Crystals that contain manganese: maximum atomic spin moments

For 9 crystals that contain manganese, the maximum atomic spin moments were calculated with r2SCAN, using VASP 6.6.1, and the results are collected in the following table. Before the present calculations, all structures were relaxed with PBE. The mean atomic mass is not a result of the calculations. It follows directly from the chemical formula.

```json
[
  {"crystal": "Mn2BiBr (P-6m2)", "mean atomic mass (u)": 100, "max. spin moment of an atom (μB)": 4.3},
  {"crystal": "BaMnGe (P4/nmm)", "mean atomic mass (u)": 88, "max. spin moment of an atom (μB)": 3.9},
  {"crystal": "Mn3CdSe4 (P3m1)", "mean atomic mass (u)": 74, "max. spin moment of an atom (μB)": 4.5},
  {"crystal": "MnFe2CoNi8 (Pmm2)", "mean atomic mass (u)": 58, "max. spin moment of an atom (μB)": 3.6},
  {"crystal": "MnFe2Ni3 (P2/m)", "mean atomic mass (u)": 57, "max. spin moment of an atom (μB)": 3.6},
  {"crystal": "Mn2CoNi (Pmmm)", "mean atomic mass (u)": 57, "max. spin moment of an atom (μB)": 3.5},
  {"crystal": "MnFe2Co (R3m)", "mean atomic mass (u)": 56, "max. spin moment of an atom (μB)": 2.9},
  {"crystal": "MnMoN (P2/c)", "mean atomic mass (u)": 55, "max. spin moment of an atom (μB)": 3.0},
  {"crystal": "Ca2TiMnO6 (P4/mmm)", "mean atomic mass (u)": 28, "max. spin moment of an atom (μB)": 2.7}
]
```

- The maximum atomic spin moment ranges from 2.7 μB for Ca2TiMnO6 to 4.5 μB for Mn3CdSe4.
- On the whole, the crystals with the higher mean atomic mass are also those with the larger maximum atomic spin moment.
- An exception is Mn2BiBr. Its mean atomic mass of 100 u exceeds the 74 u of Mn3CdSe4, but its maximum atomic spin moment, 4.3 μB, is smaller than that of Mn3CdSe4, 4.5 μB.